12 crystals of space group R3m. Columns: density and mean nearest-neighbour distance. Values calculated with PBE, run in Quantum ESPRESSO 7.5. Mean atomic mass: taken from the formula, not computed.

| crystal | density (g/cm³) | mean atomic mass (u) | mean nearest-neighbour distance (Å) |
|---|---|---|---|
| Zn3Cu2O5 | 5.5 | 40.3 | 1.97 |
| Y4GaN5 | 4.8 | 49.5 | 2.19 |
| Al2SbP | 3.4 | 51.7 | 2.47 |
| Ga3CoN | 6.8 | 56.4 | 1.95 |
| Al2In2AsP3 | 3.9 | 56.4 | 2.44 |
| CaNiPI | 3.9 | 64.2 | 2.65 |
| Si2Ge5Sn | 4.6 | 67.3 | 2.49 |
| VTlC2 | 7.8 | 69.8 | 1.98 |
| MgZn3CdSe5 | 4.8 | 72.8 | 2.51 |
| Al3In2Sb4P | 4.5 | 82.9 | 2.64 |
| GaTlAsP | 6.0 | 95.0 | 2.53 |
| In2SbP | 5.1 | 95.6 | 2.66 |

Where the mean nearest-neighbour distance is larger, the mean atomic mass is mostly higher too. Al2SbP vs VTlC2: the mean nearest-neighbour distance of Al2SbP is larger (2.47 Å vs 1.98 Å), its mean atomic mass lower (51.7 u vs 69.8 u). Contrary to the trend.

The mean nearest-neighbour distance of MgZn3CdSe5 (2.51 Å) is close to that of GaTlAsP (2.53 Å), but their mean atomic mass values are 72.8 u and 95.0 u. In2SbP has the largest mean nearest-neighbour distance in the table, 2.66 Å. Ga3CoN has the smallest, 1.95 Å. With PBE, volumes usually come out a little large and densities a little low compared with measurement.